The table below lists the maximum shift of a host atom, gap between filled and empty levels and maximum atomic spin moment of 9 point defects in crystals that contain gallium, all calculated with r2SCAN in the unnamed plane-wave code.

<table>
<tr><th>crystal</th><th>crystal structure</th><th>defect</th><th>max. shift of a host atom (Å)</th><th>gap between filled and empty levels (eV)</th><th>max. spin moment of an atom (μB)</th></tr>
<tr><td>TaGa2SbO8</td><td>Cmmm</td><td>Ga vacancy, cell of 23 atoms</td><td>0.470</td><td>0.578</td><td>0.80</td></tr>
<tr><td>Al2GaInN4</td><td>I-4</td><td>Ga vacancy, cell of 39 atoms</td><td>0.277</td><td>0.403</td><td>0.48</td></tr>
<tr><td>Ga3AlN4</td><td>P3m1</td><td>Ga vacancy (site 2 of 3), cell of 31 atoms</td><td>0.243</td><td>0.619</td><td>0.58</td></tr>
<tr><td>AlGaIn2N4</td><td>P3m1</td><td>Al vacancy, cell of 31 atoms</td><td>0.337</td><td>0.360</td><td>0.64</td></tr>
<tr><td>AlGa2InAs4</td><td>P-4m2</td><td>As vacancy (next to 2 Ga and 2 In), cell of 63 atoms</td><td>0.560</td><td>0.023</td><td>0.08</td></tr>
<tr><td>Sc2AlGaO6</td><td>R3</td><td>Sc vacancy (site 2 of 2), cell of 39 atoms</td><td>0.202</td><td>0.179</td><td>0.59</td></tr>
<tr><td>GaIn3N4</td><td>P-43m</td><td>Ga vacancy, cell of 31 atoms</td><td>0.409</td><td>0.254</td><td>0.54</td></tr>
<tr><td>GaInCu2O4</td><td>Pmma</td><td>In vacancy, cell of 31 atoms</td><td>0.150</td><td>0.000</td><td>0.27</td></tr>
<tr><td>Sr6GaN5</td><td>P6_3/mcm</td><td>Sr vacancy, cell of 23 atoms</td><td>0.432</td><td>0.031</td><td>0.71</td></tr>
</table>

Sorting the table by maximum shift of a host atom does not put the maximum atomic spin moment into any recognisable order. Of the crystals in the table, the As vacancy in AlGa2InAs4 has the largest maximum shift of a host atom, at 0.560 Å, and the In vacancy in GaInCu2O4 has the smallest, at 0.150 Å.